Table of density of states near the Fermi level and work function for films that contain selenium

Using the unnamed code with r2SCAN+SOC, we calculated the density of states near the Fermi level and work function of 7 films that contain selenium. Here are the numbers. Before these calculations, all structures were relaxed with PBEsol.

```
crystal          crystal structure                     film  DOS within 0.2 eV of the Fermi level (states/eV per atom)  work function (eV)
Ru2W2SeO7(010)                   –  14 Å, Se at the surface                                                       0.40               4.778
Zr4HfSe10(0001)               R-3m                   15.0 Å                                                       0.17               4.884
LaSe(110)                        –   8 Å, La at the surface                                                       0.57               2.351
LaPbSe2(110)                     –   8 Å, Pb at the surface                                                       0.42               3.879
LaLuSe2(110)                     –   8 Å, Lu at the surface                                                       0.59               3.202
LaYSe2(110)                      –    8 Å, Y at the surface                                                       0.54               2.867
TlCu2Se2(100)               I4/mmm                    7.6 Å                                                       0.50               5.175
```

Looking at the work function, TlCu2Se2(100) comes out on top with 5.175 eV, and LaSe(110) comes last with 2.351 eV. As a rule of thumb for this table, the higher the density of states near the Fermi level, the smaller the work function, although the trend is not strict. One exception is TlCu2Se2(100) compared with Ru2W2SeO7(010): TlCu2Se2(100) has the higher density of states near the Fermi level of the two (0.50 states/eV per atom against 0.40 states/eV per atom), yet its work function is larger (5.175 eV against 4.778 eV). The mean work function is 3.075 eV for the group of 4 crystals that contain lanthanum, against 4.946 eV outside that group.